### Calculated minimum optical phonon frequency, Debye temperature, mean nearest-neighbour distance and formation energy of crystals that contain copper

With PET-MAD-S 1.6 in UPET, the minimum optical phonon frequency, Debye temperature, mean nearest-neighbour distance and formation energy were calculated for 13 crystals that contain copper. The table collects the results.

```
crystal,structure,min. optical phonon at Γ (cm⁻¹),elastic Debye temperature (K),mean nearest-neighbour distance (Å),formation energy (eV/atom)
CuAu3Bi4,P2/m,28.6,141.72,2.82,0.031
In4CuAg,I422,49.3,158.68,2.84,-0.008
InCu2Au2Sn,I4mm,37.9,179.44,2.69,-0.086
InCuAg2,Pmm2,63.8,223.47,2.83,0.025
Cu2AgPSe4,I-42m,27.7,232.85,2.35,-0.203
Cu2AgSn,Pm,59.5,237.14,2.67,0.085
NaCu2SbS4,I-42m,71.4,252.07,2.38,-0.516
MgCu2SeS2,I-4m2,84.3,256.23,2.30,-0.655
CuGeAsS,R3m,63.5,320.27,2.29,-0.272
TiTaCu6,Pmm2,90.2,341.00,2.53,-0.004
SrCaCu2P2,P-3m1,97.0,405.22,2.59,-0.984
Ti2AlCu,Pmmm,156.1,450.99,2.68,-0.246
BeCuN,P2_1/c,79.3,490.94,1.73,-0.451
```

At the top end of the Debye temperature range stands BeCuN with 490.94 K. The bottom end is CuAu3Bi4 with 141.72 K. Sorting by minimum optical phonon frequency brings out a trend: the Debye temperature is mostly higher where the minimum optical phonon frequency is higher, even if not in every case. One exception is In4CuAg: its minimum optical phonon frequency is higher than that of Cu2AgPSe4 (49.3 cm⁻¹ against 27.7 cm⁻¹), yet its Debye temperature is lower, at 158.68 K against 232.85 K. Averaged over the 3 crystals that contain indium, the Debye temperature is 187.20 K, against 312.84 K for the rest.